The table below lists the band gap and ionisation energy of 6 films that contain tin, which we calculate with PBE in VASP.

```
crystal,crystal structure,film,band gap (eV),ionisation energy (eV)
CaMgSn2O6(0001),–,"10 Å, Ca at the surface",2.559,3.61
SiSn(100),Pmm2,"6.4 Å, H-capped",1.330,4.72
MgSnN2(11-20),P3m1,6.9 Å,0.427,5.14
SnF2(001),P4_12_12,6.4 Å,2.852,5.61
Si2Sn(11-20),P-3m1,"8.3 Å, H-capped",1.249,4.73
Si3Sn(100),Pmma,"8.0 Å, H-capped",0.668,4.54
```

In this table, the ionisation energy does not follow the band gap in any clear way. The mean band gap is 1.082 eV among the 3 crystals that contain silicon and 1.946 eV among the others. SnF2(001) has the largest band gap in the table, 2.852 eV, and MgSnN2(11-20) has the smallest, 0.427 eV.